For each of 8 crystals of space group Imm2, the table shows the minimum direct gap and effective hole mass. These figures were computed with PBE, using CP2K.

```
crystal,minimum direct gap (eV),hole mass (mₑ)
Zn3Hg2SeS4,0.37,0.161
AlB2Sb3,0.59,0.178
AlIn2AsP2,0.82,0.151
Zn5Te2SeS2,0.98,0.250
AlGa3InN5,1.12,0.366
YAlGaN3,1.36,0.419
ScTa2GaO8,2.33,2.048
Si3Ge2O10,4.32,1.999
```

Where the effective hole mass is larger, the minimum direct gap is mostly larger too. Not every crystal fits. Zn3Hg2SeS4 has the larger effective hole mass (0.161 mₑ, against 0.151 mₑ for AlIn2AsP2) but the smaller minimum direct gap (0.37 eV, against 0.82 eV). Among these crystals, Si3Ge2O10 has the largest minimum direct gap (4.32 eV) and Zn3Hg2SeS4 the smallest minimum direct gap (0.37 eV).